# Tabulated Debye temperature, Poisson's ratio, elastic constant C13 and formation energy of crystals of space group P4/mmm that contain tin

Listed below are 9 crystals of space group P4/mmm that contain tin together with their Debye temperature, Poisson's ratio, elastic constant C13 and formation energy, as calculated with PBEsol using GPAW 26.7.0.

| crystal | elastic Debye temperature (K) | Poisson's ratio | C13 (GPa) | formation energy (eV/atom) |
|---|---|---|---|---|
| CoNiSn2 | 205.07 | 0.425 | 116 | 0.0211 |
| KLaSn2O6 | 521.90 | 0.264 | 94 | -2.2169 |
| AuSn | 83.28 | 0.470 | 92 | -0.0698 |
| SrHf2SnO6 | 476.36 | 0.285 | 87 | -2.8953 |
| InAuSn2 | 122.83 | 0.418 | 54 | -0.0712 |
| CdSnS2 | 279.10 | 0.309 | 32 | -0.4902 |
| Mg4GeSn | 357.44 | 0.222 | 28 | -0.2269 |
| SnPb3Te3Se | 197.31 | 0.255 | 6 | -0.3711 |
| Sn4Te3Se | 228.09 | 0.247 | 5 | -0.3053 |

- The highest Poisson's ratio in the table belongs to AuSn (0.470), the lowest to Mg4GeSn (0.222).
- A crystal with a higher Poisson's ratio usually also has a higher elastic constant C13, with some exceptions.
- The comparison of InAuSn2 with KLaSn2O6 departs from the trend: the Poisson's ratio is 0.418 for InAuSn2 and 0.264 for KLaSn2O6, but the elastic constant C13 is 54 GPa and 94 GPa, so InAuSn2 has the lower value.
- CoNiSn2 and InAuSn2 differ little in Poisson's ratio (0.425 and 0.418) but markedly in elastic constant C13 (116 GPa and 54 GPa).